### Computed densities, crystals that contain arsenic

I ran PBE calculations in Quantum ESPRESSO for 8 crystals that contain arsenic and collected their densities in the table below. I did not calculate the mean atomic mass. It is fixed by the formula of each crystal.

| crystal | structure | density (g/cm³) | mean atomic mass (u) |
|---|---|---|---|
| Al3GaAs3P | Amm2 | 3.693 | 51 |
| CaCdAsCl | P-6m2 | 3.708 | 66 |
| Rb6BiAs | P4/mmm | 3.772 | 100 |
| Al2Ga2AsPN2 | Pm | 4.113 | 41 |
| Ga3InSb3As | Amm2 | 5.289 | 96 |
| In3SbAs2 | I-4m2 | 5.342 | 103 |
| Y3SbAs2 | Immm | 5.640 | 90 |
| TiAlPdAs | Pmn2_1 | 6.210 | 64 |

Set side by side, the mean atomic masses and densities of these crystals show no clear pattern. Averaged over the 3 crystals that contain antimony, the density is 5.424 g/cm³. For the rest it is 4.299 g/cm³. Of all entries, TiAlPdAs comes out with the highest density (6.210 g/cm³). The lowest density is that of Al3GaAs3P, at 3.693 g/cm³.